Density and band gap of crystals that contain hydrogen

Here you find calculated density and band gap for 12 crystals that contain hydrogen. The method is PBE, and the program is CP2K 2026.2.

```
crystal                    density (g/cm³)  band gap (eV)
CaMgH4 (I4_1md)                       1.50           2.77
Ca2HN (P-3m1)                         2.40           1.65
MgScHC (P4/mmm)                       2.92           0.00
LiCuHBr (R3m)                         3.64           2.09
Sr2FeH6 (Fm-3m)                       3.78           1.32
SrAlGeH (P3m1)                        3.95           0.66
Sr2SbH (P4/mmm)                       4.02           0.00
MgTlH3 (cubic perovskite)             5.71           1.14
Hf2Te2H3F (Fmmm)                      5.98           0.00
NbBiH2O6 (R-3)                        6.67           0.73
ScHfH4 (R-3m)                         7.25           0.00
NiH (rock salt)                       7.69           0.00
```

As a rule, a larger band gap comes with a lower density. There may be exceptions. Compare MgTlH3 (band gap 1.14 eV, density 5.71 g/cm³) with MgScHC (band gap 0.00 eV, density 2.92 g/cm³). MgTlH3 has the larger band gap, yet the higher density.